**A table of elastic constant C11, entropy at 298 K and linear thermal expansion coefficient at 300 K for crystals of three elements**

Below are the elastic constant C11, entropy at 298 K and linear thermal expansion coefficient at 300 K of 11 crystals of three elements. None of these numbers comes from experiment. They were all calculated in VASP at the PBEsol level.

| crystal | structure | C11 (GPa) | entropy at 298 K (J/(K·mol of atoms)) | linear thermal expansion at 300 K (×10⁻⁶/K) |
|---|---|---|---|---|
| ScGaN2 | P3m1 | 257.6 | 17.59 | 3.57 |
| Sc3PbB | Pm-3m | 199.2 | 29.15 | 9.29 |
| YPtBi | half-Heusler | 159.4 | 41.60 | 9.87 |
| BPO4 | I-4 | 144.5 | 10.73 | 7.27 |
| CaPd2Ge2 | I4/mmm | 141.2 | 37.42 | 15.56 |
| ReTeS | F-43m | 135.1 | 29.48 | 6.27 |
| CdSnSe2 | R-3m | 96.6 | 46.48 | 19.87 |
| MgAgSn | half-Heusler | 89.3 | 38.89 | 16.27 |
| NaSnAs | P6_3mc | 69.4 | 42.25 | 18.89 |
| K4HgP2 | R-3m | 31.8 | 43.33 | 26.74 |
| Na2LiPb | F-43m | 24.4 | 42.21 | 40.46 |

In this set, ScGaN2 has the highest elastic constant C11: 257.6 GPa. Na2LiPb lies at the other end, with 24.4 GPa. A rough rule holds in this set. A higher elastic constant C11 tends to come with a smaller linear thermal expansion coefficient at 300 K. Treat it as a tendency only. Not every pair follows the trend. For YPtBi the elastic constant C11 is 159.4 GPa and the linear thermal expansion coefficient at 300 K is 9.87 ×10⁻⁶/K. For ReTeS they are 135.1 GPa and 6.27 ×10⁻⁶/K. So YPtBi has the higher elastic constant C11, but its linear thermal expansion coefficient at 300 K is larger.